This memo covers 10 crystals of space group R-3m. Their density and volume per atom were calculated with tblite using GFN1-xTB, and the results are tabulated below. Unlike the other columns, the mean atomic mass is fixed by the formula and not calculated.

| crystal | density (g/cm³) | mean atomic mass (u) | volume per atom (Å³) |
|---|---|---|---|
| GeSn | 5.5 | 96 | 28.6 |
| CuAg3I4 | 6.7 | 112 | 27.7 |
| In4AsP3 | 6.6 | 78 | 19.8 |
| Nb4Se3 | 7.7 | 87 | 18.7 |
| Ti2N | 5.0 | 37 | 12.2 |
| ZrTi3N4 | 6.4 | 36 | 9.5 |
| Ti4VC5 | 5.3 | 30 | 9.4 |
| Ti4CN3 | 5.4 | 31 | 9.4 |
| Ti5CN4 | 5.5 | 31 | 9.3 |
| Ti7CN6 | 5.5 | 31 | 9.3 |

Splitting the table, the 6 crystals that contain titanium give a mean volume per atom of 9.8 Å³ and the others 23.7 Å³. On the whole, crystals with a higher mean atomic mass also have a larger volume per atom. Compare Ti5CN4 with Ti4VC5: mean atomic mass 31 u against 30 u, volume per atom 9.3 Å³ against 9.4 Å³. Here the higher mean atomic mass comes with a smaller volume per atom, contrary to the tendency.